Point defects in crystals that contain iron: calculated change in volume per atom and distance to the site's neighbours

Listed below are 14 point defects in crystals that contain iron together with their change in volume per atom and distance to the site's neighbours. These quantities were computed at the PET-OMat-S level, and UPET was used for all calculations.

```
crystal,crystal structure,defect,change in volume (%),mean distance to neighbours (Å)
YFe2Si2,I4/mmm,"In-doped, cell of 25 atoms",3.4,2.53
FeCoB,Fmmm,"Mn-doped, cell of 36 atoms",0.0,2.48
Fe2Ni9Pt,P4/mmm,11.1% Cu,0.9,2.53
Fe3Ge,Fm-3m,"Ga-doped, cell of 32 atoms",0.2,2.49
BiFeO3,R3c,"Pd-doped, cell of 30 atoms",0.3,2.07
Mn3Fe4,R-3m,25% Co,0.7,2.44
FeCoNi,Imm2,"Pt-doped, cell of 27 atoms",2.0,2.56
AlFe,CsCl type,"Sn-doped, cell of 32 atoms",1.8,2.56
Fe3Si,Fm-3m,"Al-doped, cell of 32 atoms",0.9,2.47
FeAs2,Pnnm,12.5% P,-2.2,2.33
FeNiB2,Pmc2_1,6.25% S,2.9,2.04
Fe,bcc,6.25% Li,-0.2,2.46
Al2Fe3Si3,P-1,"Ga-doped, cell of 32 atoms",0.9,2.59
VFe2Sn,Heusler,25% Sb,-0.1,2.57
```

Within this set, the distance to the site's neighbours and the change in volume per atom appear to be unrelated. Averaged over the 3 crystals that contain nickel, the change in volume per atom is 1.9 %. For the rest of the table, the average is 0.5 %. The smallest change in volume per atom is obtained for FeAs2 with 12.5% P, with −2.2 %, and the largest for In-doped YFe2Si2, with 3.4 %.